The table below gives the calculated electron–phonon coupling constant, basal-plane Drude plasma energy and mean nearest-neighbour distance of 7 elemental crystals, obtained with PBEsol in the unnamed code.

| crystal | electron–phonon coupling λ | basal-plane Drude plasma energy (eV) | mean nearest-neighbour distance (Å) |
|---|---|---|---|
| Ca (hcp) | 0.1 | 2.85 | 3.8492 |
| Cu (R-3m) | 0.1 | 8.69 | 2.5119 |
| Au (R-3m) | 0.2 | 8.71 | 2.8658 |
| Ba (hcp) | 0.4 | 2.56 | 4.3403 |
| Rh (P6_3/mmc) | 0.4 | 8.14 | 2.6733 |
| Y (R-3m) | 0.5 | 3.40 | 3.4912 |
| Ir (hcp) | 0.5 | 8.66 | 2.7046 |

The highest basal-plane Drude plasma energy belongs to Au (8.71 eV), the lowest basal-plane Drude plasma energy to Ba (2.56 eV). In most cases a crystal with a larger mean nearest-neighbour distance has a lower basal-plane Drude plasma energy. One exception is Au, whose mean nearest-neighbour distance of 2.8658 Å is larger than the 2.6733 Å of Rh, whilst its basal-plane Drude plasma energy, 8.71 eV, is higher than 8.14 eV.